I calculated formation energy and maximum atomic spin moment for 13 crystals that contain chromium with PBE, using VASP. The results are collected in the table below. I derived the mean atomic mass from each formula. It is not a calculated result.

| crystal | formation energy (eV/atom) | mean atomic mass (u) | max. spin moment of an atom (μB) |
|---|---|---|---|
| LaYCr2O6 (P4/mmm) | -2.631 | 43 | 2.64 |
| ZrTiCrN3 (Imm2) | -1.267 | 39 | 2.40 |
| CrSe2O6 (P2_1/c) | -1.121 | 34 | 1.99 |
| Cr2NiO3 (P-3m1) | -1.051 | 35 | 3.12 |
| Ta4Cr3Pt5 (Amm2) | -0.312 | 155 | 1.48 |
| ZnCr2Te4 (spinel) | -0.272 | 97 | 3.02 |
| CrRh6B3 (Cm) | -0.270 | 70 | 2.03 |
| ScCr4As2 (P4_2/mnm) | -0.265 | 58 | 0.00 |
| LuCr2Fe2Ge2 (Pnnm) | -0.246 | 77 | 0.96 |
| Cr4Al13Ga4 (F-43m) | -0.057 | 40 | 0.25 |
| LaCr12C6 (R-3m) | -0.016 | 44 | 0.00 |
| Lu3Cr6NiC2 (Cmcm) | 0.008 | 77 | 1.98 |
| Cr3Mo2Ge3C (P6_3/mcm) | 0.036 | 64 | 1.32 |

The formation energy and the maximum atomic spin moment tend to move in opposite directions: a higher formation energy usually comes with a smaller maximum atomic spin moment. An exception is Lu3Cr6NiC2: its formation energy (0.008 eV/atom) is higher than that of ScCr4As2 (-0.265 eV/atom), yet its maximum atomic spin moment (1.98 μB) is larger than that of ScCr4As2 (0.00 μB). Among the entries, 3 crystals contain oxygen. Their mean formation energy comes to -1.601 eV/atom, while the remaining crystals give -0.266 eV/atom.